### Results for films that contain antimony: density of states near the Fermi level and net spin moment per atom

Calculations were carried out with VASP 6.6.1 at the r2SCAN level for 9 films that contain antimony. The density of states near the Fermi level and net spin moment per atom obtained are listed below. The calculations were based on structures relaxed in advance with PBEsol.

| crystal | crystal structure | film | DOS within 0.2 eV of the Fermi level (states/eV per atom) | net moment per atom (μB) |
|---|---|---|---|---|
| Cr3SbP2(100) | – | 8 Å, Sb at the surface | 0.704 | 0.774 |
| Ca3Co6Sb2As4(101) | – | 11 Å, Sb at the surface | 0.573 | 0.266 |
| Fe2SnSb3(010) | – | 13 Å, Sn at the surface | 0.532 | 0.391 |
| MnSb(11-20) | NiAs type | 6.0 Å | 0.414 | 1.819 |
| CrSb2(001) | Pnnm | 4.7 Å | 0.379 | 1.136 |
| Mn3Sb2As(10-10) | – | 10 Å, As at the surface | 0.371 | 1.778 |
| Cr2SbTe(11-20) | P-6m2 | 8.0 Å | 0.368 | 1.753 |
| CeAgSb2(100) | P4/nmm | 4.4 Å | 0.366 | 0.259 |
| CoSbS(100) | Pmn2_1 | 5.4 Å | 0.361 | 0.211 |

For the crystals listed, the net spin moment per atom does not follow the density of states near the Fermi level in any evident way.